This table holds calculated values of the band gaps for 11 crystals of space group R3. The calculations were done in VASP at the r2SCAN+rVV10 level. The crystal structures were not relaxed with the same method. That step had already been done with PBE. We should keep in mind that the mean atomic mass comes from the formula alone, not from the calculations.

```json
[
  {"crystal": "Si3Sn", "band gap (eV)": 0.45, "mean atomic mass (u)": 51},
  {"crystal": "Ta3Co3RuGe", "band gap (eV)": 0.00, "mean atomic mass (u)": 112},
  {"crystal": "LaY2ScO6", "band gap (eV)": 4.71, "mean atomic mass (u)": 46},
  {"crystal": "GaFe3O6", "band gap (eV)": 1.46, "mean atomic mass (u)": 33},
  {"crystal": "AlGaIn2O6", "band gap (eV)": 2.44, "mean atomic mass (u)": 42},
  {"crystal": "MgCdSn2O6", "band gap (eV)": 2.17, "mean atomic mass (u)": 47},
  {"crystal": "AlGaIn2Se6", "band gap (eV)": 0.00, "mean atomic mass (u)": 80},
  {"crystal": "CdCuSn2O6", "band gap (eV)": 0.00, "mean atomic mass (u)": 51},
  {"crystal": "InFe3O6", "band gap (eV)": 1.45, "mean atomic mass (u)": 38},
  {"crystal": "AlFe3O6", "band gap (eV)": 1.41, "mean atomic mass (u)": 29},
  {"crystal": "Al2GaInSe6", "band gap (eV)": 0.49, "mean atomic mass (u)": 71}
]
```

Crystals with a higher mean atomic mass mostly have a smaller band gap, although this is a tendency rather than a strict rule. Compare LaY2ScO6 with AlFe3O6. Although the mean atomic mass of LaY2ScO6 (46 u) is higher than that of AlFe3O6 (29 u), the band gap of LaY2ScO6 (4.71 eV) is larger than that of AlFe3O6 (1.41 eV). The series AlFe3O6 1.41 eV, GaFe3O6 1.46 eV, InFe3O6 1.45 eV changes only one element, taken from successive rows of one group. The band gap goes up at some steps and down at others.